**Electron affinity and band gap results for films that contain tin**

For 13 films that contain tin, the electron affinity and band gap were calculated at the LDA level in CP2K 2026.2. The results are tabulated below.

\begin{tabular}{lrrrr}
\hline
crystal & crystal structure & film & electron affinity (eV) & band gap (eV) \\
\hline
MgSnO3(0001) & R-3 & 9.4 Å & 3.063 & 3.1 \\
CaSnO3(10-11) & R-3 & 9.1 Å & 2.920 & 2.3 \\
Zn5Cd3Sn2O10(11-20) & – & 8 Å, Sn at the surface & 4.287 & 1.3 \\
CdSnAs2(11-20) & R-3m & 4.0 Å & 4.062 & 1.1 \\
SnPbTeS(11-20) & R3m & 4.3 Å & 3.816 & 1.1 \\
SnPb4Se5(010) & R-3m & 8.6 Å & 4.039 & 0.7 \\
Sn2SeS(100) & Pmn2\_1 & 4.1 Å & 4.344 & 0.7 \\
SnO2(001) & Pbcn & 10.5 Å & 7.042 & 0.6 \\
Si2Ge3Sn(010) & Imm2 & 12.0 Å, H-capped & 3.382 & 0.6 \\
Ge2SnTe2Se(11-20) & P3m1 & 6.3 Å & 4.423 & 0.4 \\
SnPbTeSe(11-20) & R3m & 6.6 Å & 4.308 & 0.3 \\
Ge2SnN4(010) & P2\_1/m & 4.8 Å & 5.986 & 0.2 \\
GeSn2C(11-20) & R3m & 5.9 Å & 4.305 & 0.2 \\
\hline
\end{tabular}

- Crystals with a larger band gap generally had a smaller electron affinity.
- Zn5Cd3Sn2O10(11-20) and Si2Ge3Sn(010) went against this trend. Zn5Cd3Sn2O10(11-20) had the larger band gap of the two (1.3 eV against 0.6 eV), yet its electron affinity was larger: 4.287 eV against 3.382 eV.
- SnO2(001) came out with the largest electron affinity, 7.042 eV. At the other end, CaSnO3(10-11) gave 2.920 eV.